We calculate the minimum direct gap and surface energy of 6 films with (001) faces with optB88-vdW, using CP2K 2026.2, and collect the results in the table below.

| crystal | crystal structure | film | minimum direct gap (eV) | surface energy (J/m²) |
|---|---|---|---|---|
| TlBr(001) | rock salt | 10.2 Å | 2.55 | 0.205 |
| ZnWO4(001) | P2/c | 7.4 Å | 2.86 | 1.347 |
| ZrTiO4(001) | P2_12_12 | 11.4 Å | 2.47 | 2.583 |
| KVSe2(001) | C2/c | 7.8 Å | 0.35 | 0.775 |
| CsI3(001) | Pnma | 10.1 Å | 1.58 | 0.213 |
| PbSe(001) | rock salt | 6.2 Å | 1.39 | 0.289 |

Across the table, surface energy and minimum direct gap vary without a clear pattern between them. The minimum direct gap ranges from 0.35 eV for KVSe2(001) to 2.86 eV for ZnWO4(001).